Calculations with PBEsol in GPAW give the minimum direct gap, mean nearest-neighbour distance and ionisation energy of 8 films that contain strontium, collected in the table.

| crystal | crystal structure | film | minimum direct gap (eV) | mean nearest-neighbour distance (Å) | ionisation energy (eV) |
|---|---|---|---|---|---|
| Sr2Cl3F(010) | – | 13 Å, F at the surface | 5.0 | 2.70 | 6.458 |
| Sr2ZrTiO6(100) | I4/m | 11.2 Å | 3.0 | 2.04 | 6.178 |
| SrSe(110) | rock salt | 19.7 Å | 1.7 | 3.05 | 4.144 |
| Sr3P4(010) | Fdd2 | 8.6 Å | 1.0 | 2.57 | 3.223 |
| BaSr2O3(10-10) | P-3m1 | 6.4 Å | 0.6 | 2.33 | 1.512 |
| SrCl2(010) | – | 13 Å, Cl at the surface | 5.1 | 2.83 | 7.527 |
| SrF2(111) | fluorite | 13.3 Å | 6.6 | 2.48 | 7.752 |
| SrS(001) | rock salt | 17.9 Å | 2.3 | 2.97 | 4.590 |

Among these crystals, the minimum direct gap of SrF2(111) is largest, at 6.6 eV. That of BaSr2O3(10-10) is smallest, at 0.6 eV. Sorting by ionisation energy gives exactly the same order as sorting by minimum direct gap.